Below are 12 films that contain silicon with their density of states near the Fermi level, work function, surface energy and mean nearest-neighbour distance. All values are calculated: PBEsol, run in VASP 6.6.1.

```
crystal          crystal structure    film  DOS within 0.2 eV of the Fermi level (states/eV per atom)  work function (eV)  surface energy (J/m²)  mean nearest-neighbour distance (Å)
TaSiC2(11-20)               P6_3mc   8.0 Å                                                       0.32                4.02                   2.06                               1.9044
PrMnCoSi2(100)               I-4m2   4.0 Å                                                       2.20                3.95                   1.94                               2.3605
HfSi(100)                     Pnma   6.8 Å                                                       0.47                2.95                   2.67                               2.5203
NiSi2(0001)              CdI2 type  15.9 Å                                                       0.43                5.40                   1.75                               2.3622
ReSi(001)                    P2_13   4.8 Å                                                       0.68                4.89                   2.22                               2.4008
TiNiSi2(100)                Pmn2_1   7.6 Å                                                       0.47                4.35                   1.63                               2.3786
TiCoSi(10-10)                P-62m  15.5 Å                                                       0.90                3.97                   3.10                               2.3848
NiSi(100)                     Pnma  10.2 Å                                                       0.43                4.87                   2.42                               2.2639
ZrPtSi2(010)                Pmc2_1  13.9 Å                                                       0.67                3.07                   2.53                               2.5319
AlCo2Si2(11-20)              P-3m1   3.9 Å                                                       0.66                4.90                   1.88                               2.3040
NiPdSi(11-20)                 P3m1   7.9 Å                                                       0.59                4.95                   1.58                               2.3270
NbSi3C4(11-20)                 R3m   7.8 Å                                                       0.21                4.39                   2.37                               1.8610
```

The work function is largest for NiSi2(0001), with 5.40 eV, and smallest for HfSi(100), with 2.95 eV. The work function and the surface energy tend to move in opposite directions here. NiSi(100) and PrMnCoSi2(100) go against this. NiSi(100) has the larger work function (4.87 eV against 3.95 eV), yet its surface energy is higher: 2.42 J/m² against 1.94 J/m². Crystals that contain nickel (4 of them) show a mean work function of 4.89 eV. The others show 4.02 eV.